## Band gaps of crystals of two elements

What follows are the calculated band gaps of 10 crystals of two elements. The method was HSE06, and the program was VASP 6.6.1. Unlike the other columns, the mean atomic mass is not a calculated value. It is read off the formula.

| crystal | mean atomic mass (u) | band gap (eV) |
|---|---|---|
| CsCl (R3m) | 84.18 | 6.3 |
| CsCl (rock salt) | 84.18 | 6.2 |
| CsBr (rock salt) | 106.41 | 5.5 |
| NaI (zinc blende) | 74.95 | 4.8 |
| GaN (wurtzite) | 41.87 | 3.2 |
| LaAs (zinc blende) | 106.92 | 2.0 |
| GaAs (zinc blende) | 72.32 | 1.3 |
| Ca2Si (antifluorite) | 36.08 | 1.0 |
| Ca2C (antifluorite) | 30.72 | 0.8 |
| Mg2Ge (antifluorite) | 40.41 | 0.5 |

- As a rule, the band gap is larger where the mean atomic mass is higher.
- The tendency does not hold for LaAs and CsCl (R3m). Of the two, LaAs has the higher mean atomic mass, at 106.92 u compared with 84.18 u. But its band gap of 2.0 eV is smaller than the 6.3 eV of CsCl (R3m).
- On average, the band gap is 6.0 eV for the 3 crystals that contain caesium. For the rest, it is 1.9 eV.